### Summary of band gap and electron affinity for sheets that contain oxygen

This memo reports the band gap and electron affinity of 8 sheets that contain oxygen. All values were calculated with HSE06@PBE using GPAW. Prior to these calculations, all structures were relaxed with PBE+D3(BJ).

```
crystal,form,band gap (eV),electron affinity (eV)
MgH2O2,2 layers,5.025,0.87
BiClO,3 layers,3.636,4.59
In2Cd2O5,single layer,1.915,6.96
WMoO4,single layer,1.944,4.97
ZrHfO4,2 layers,6.304,2.74
SnO,2 layers,2.835,2.95
AgNO2,2 layers,2.647,4.90
SnO2,single layer,4.171,5.53
```

Of the crystals in the table, In2Cd2O5 has the largest electron affinity, at 6.96 eV, and MgH2O2 has the smallest, at 0.87 eV. A tendency is apparent: where the band gap is larger, the electron affinity is usually smaller. One exception is SnO2, compared with SnO. Although the band gap of SnO2 is larger (4.171 eV against 2.835 eV), its electron affinity (5.53 eV) is larger than that of SnO (2.95 eV).